For 14 crystals of four elements, the table gives the minimum optical phonon frequency, volume per atom and maximum zone-centre phonon frequency without LO shift as we calculate them with PET-OMat-S, using UPET.

| crystal | structure | min. optical phonon at Γ (cm⁻¹) | volume per atom (Å³) | max. phonon at Γ, no LO shift (cm⁻¹) |
|---|---|---|---|---|
| MnGe4Te3Se2 | I4mm | -97.08 | 25.4 | 180 |
| Ba3Sr3Sn2S2 | P-4m2 | -25.67 | 40.3 | 279 |
| LiZrCuS3 | Cmcm | -38.42 | 18.2 | 336 |
| AlGaIrRu | P4mm | 103.75 | 13.8 | 343 |
| Ti2Al3AgRu4 | P4mm | 64.09 | 14.6 | 371 |
| NaLaNi4Si2 | P-6m2 | 47.84 | 17.4 | 372 |
| ZrTi2CoSi4 | Pmm2 | 31.88 | 15.1 | 393 |
| MnFeNi2P2 | Pmn2_1 | 102.46 | 11.2 | 420 |
| BaZrInSi2 | Cmmm | 29.95 | 24.8 | 422 |
| HfTiNbN3 | P3m1 | 112.43 | 10.8 | 538 |
| Y4Sc3AlN8 | P2/m | -53.75 | 12.8 | 608 |
| HfTi2CrN4 | P2/m | 55.04 | 10.0 | 613 |
| Ta2FeBiO8 | Cm | 53.28 | 13.1 | 811 |
| NaLiH2S2 | Pccm | 34.07 | 19.3 | 2597 |

The volume per atom ranges from 10.0 Å³ for HfTi2CrN4 to 40.3 Å³ for Ba3Sr3Sn2S2. Crystals with a higher minimum optical phonon frequency mostly have a smaller volume per atom.

NaLaNi4Si2 and Y4Sc3AlN8 go against this tendency. The minimum optical phonon frequency of NaLaNi4Si2 is higher (47.84 cm⁻¹ against -53.75 cm⁻¹), yet its volume per atom is larger (17.4 Å³ against 12.8 Å³). The comparison of AlGaIrRu with HfTi2CrN4 gives a further exception. Although AlGaIrRu has the higher minimum optical phonon frequency, with 103.75 cm⁻¹ against 55.04 cm⁻¹, its volume per atom (13.8 Å³) is larger than the value for HfTi2CrN4 (10.0 Å³). Where the phonon table shows a negative frequency, we read it as an imaginary one. It indicates that the structure, in this form, is not stable.